## Calculated lattice thermal conductivity at 300 K and volume per atom for crystals that contain oxygen

Listed below are 14 crystals that contain oxygen together with their lattice thermal conductivity at 300 K and volume per atom. The values come from PET-OMAD-S+D3(BJ) calculations performed in UPET. Of the quantities listed, the mean atomic mass is the one determined by the formula and not by the calculations.

```json
[
  {"crystal": "BeO (wurtzite)", "lattice thermal conductivity at 300 K (W/(m K))": 389.1, "volume per atom (Å³)": 6.8, "mean atomic mass (u)": 12.51},
  {"crystal": "HfO2 (Pca2_1)", "lattice thermal conductivity at 300 K (W/(m K))": 11.9, "volume per atom (Å³)": 10.8, "mean atomic mass (u)": 70.16},
  {"crystal": "MgAl2O4 (spinel)", "lattice thermal conductivity at 300 K (W/(m K))": 34.1, "volume per atom (Å³)": 9.4, "mean atomic mass (u)": 20.32},
  {"crystal": "Mg2SiO4 (spinel)", "lattice thermal conductivity at 300 K (W/(m K))": 37.2, "volume per atom (Å³)": 9.3, "mean atomic mass (u)": 20.10},
  {"crystal": "SiO2 (rutile)", "lattice thermal conductivity at 300 K (W/(m K))": 93.2, "volume per atom (Å³)": 7.8, "mean atomic mass (u)": 20.03},
  {"crystal": "Al2O3 (R-3c)", "lattice thermal conductivity at 300 K (W/(m K))": 39.0, "volume per atom (Å³)": 8.4, "mean atomic mass (u)": 20.39},
  {"crystal": "MgZnO2 (P6_3mc)", "lattice thermal conductivity at 300 K (W/(m K))": 35.4, "volume per atom (Å³)": 11.6, "mean atomic mass (u)": 30.42},
  {"crystal": "ZnO (zinc blende)", "lattice thermal conductivity at 300 K (W/(m K))": 49.3, "volume per atom (Å³)": 11.6, "mean atomic mass (u)": 40.69},
  {"crystal": "Ba2ZnWO6 (Fm-3m)", "lattice thermal conductivity at 300 K (W/(m K))": 4.6, "volume per atom (Å³)": 13.0, "mean atomic mass (u)": 61.99},
  {"crystal": "TiGeO4 (I-4m2)", "lattice thermal conductivity at 300 K (W/(m K))": 18.6, "volume per atom (Å³)": 10.9, "mean atomic mass (u)": 30.75},
  {"crystal": "MgO (rock salt)", "lattice thermal conductivity at 300 K (W/(m K))": 60.1, "volume per atom (Å³)": 9.1, "mean atomic mass (u)": 20.15},
  {"crystal": "La2SO2 (P-3m1)", "lattice thermal conductivity at 300 K (W/(m K))": 8.5, "volume per atom (Å³)": 18.9, "mean atomic mass (u)": 68.38},
  {"crystal": "BaO (P6_3/mmc)", "lattice thermal conductivity at 300 K (W/(m K))": 5.9, "volume per atom (Å³)": 23.8, "mean atomic mass (u)": 76.66},
  {"crystal": "Na2HgO2 (I4/mmm)", "lattice thermal conductivity at 300 K (W/(m K))": 7.3, "volume per atom (Å³)": 14.6, "mean atomic mass (u)": 55.71}
]
```

Of all entries, BeO shows the highest lattice thermal conductivity at 300 K (389.1 W/(m K)). At the other end stands Ba2ZnWO6, with 4.6 W/(m K). A higher lattice thermal conductivity at 300 K usually goes with a lower mean atomic mass in this table. The trend does not hold for ZnO and MgAl2O4. Although the lattice thermal conductivity at 300 K of ZnO is higher (49.3 W/(m K) compared with 34.1 W/(m K)), its mean atomic mass of 40.69 u is higher than the 20.32 u of MgAl2O4. A second departure is seen for HfO2 relative to Ba2ZnWO6: the lattice thermal conductivity at 300 K of HfO2 is higher, 11.9 W/(m K) versus 4.6 W/(m K), whereas its mean atomic mass is higher, 70.16 u versus 61.99 u.